## The shear modulus, transverse speed of sound and maximum zone-centre phonon frequency without LO shift of crystals that contain silicon

Here are 18 crystals that contain silicon, each with its shear modulus, transverse speed of sound and maximum zone-centre phonon frequency without LO shift as calculated by PET-OMAD-S. The calculations were run in UPET.

| crystal | structure | shear modulus (GPa) | transverse speed of sound (km/s) | max. phonon at Γ, no LO shift (cm⁻¹) |
|---|---|---|---|---|
| La2AlSi | Amm2 | 21.46 | 2.0 | 326.4 |
| Pt2SiGe | P2_1/m | 56.91 | 2.1 | 379.6 |
| PdSi | P2_13 | 35.18 | 2.1 | 293.0 |
| SiGe3Sn2 | Imm2 | 28.73 | 2.4 | 343.1 |
| SiGe2Sn | P-4m2 | 28.41 | 2.4 | 357.1 |
| PdPtSi2 | Pmc2_1 | 59.79 | 2.4 | 390.9 |
| ReSi | P2_13 | 95.50 | 2.7 | 445.6 |
| ZrPdSi | half-Heusler | 53.28 | 2.8 | 272.0 |
| HfSiSe | P4/nmm | 74.97 | 2.9 | 331.7 |
| LaRu2Si2 | I4/mmm | 64.80 | 2.9 | 380.8 |
| Zr2Ta2SiC3 | R3m | 90.51 | 3.1 | 651.2 |
| Hf3WSi5Ge3 | P2 | 98.33 | 3.2 | 368.7 |
| Cd4Si2GeSnN8 | P1 | 68.77 | 3.3 | 848.2 |
| SrCu2Si2 | I4/mmm | 59.37 | 3.3 | 347.1 |
| ZrHf2TiSi4 | Pm | 89.78 | 3.4 | 411.5 |
| V2Ru3MoSi3 | Amm2 | 102.72 | 3.6 | 476.6 |
| ZrMoSi | Pnma | 106.49 | 3.8 | 394.4 |
| HfTiWSi6 | P2 | 114.29 | 3.9 | 396.6 |

- Crystals with a higher shear modulus tend to have a higher transverse speed of sound as well.
- The tendency does not hold everywhere. Compared with SrCu2Si2, ReSi has a higher shear modulus (95.50 GPa against 59.37 GPa) but a lower transverse speed of sound (2.7 km/s against 3.3 km/s).
- The crystals PdPtSi2 and SrCu2Si2 have nearly the same shear modulus, 59.79 GPa and 59.37 GPa, yet their transverse speed of sound differs clearly: 2.4 km/s against 3.3 km/s.
- On average, the transverse speed of sound is 3.4 km/s for the 4 crystals that contain hafnium and 2.8 km/s for the remaining ones.
- Of all the crystals in the table, HfTiWSi6 has the highest transverse speed of sound, at 3.9 km/s, and La2AlSi has the lowest, at 2.0 km/s.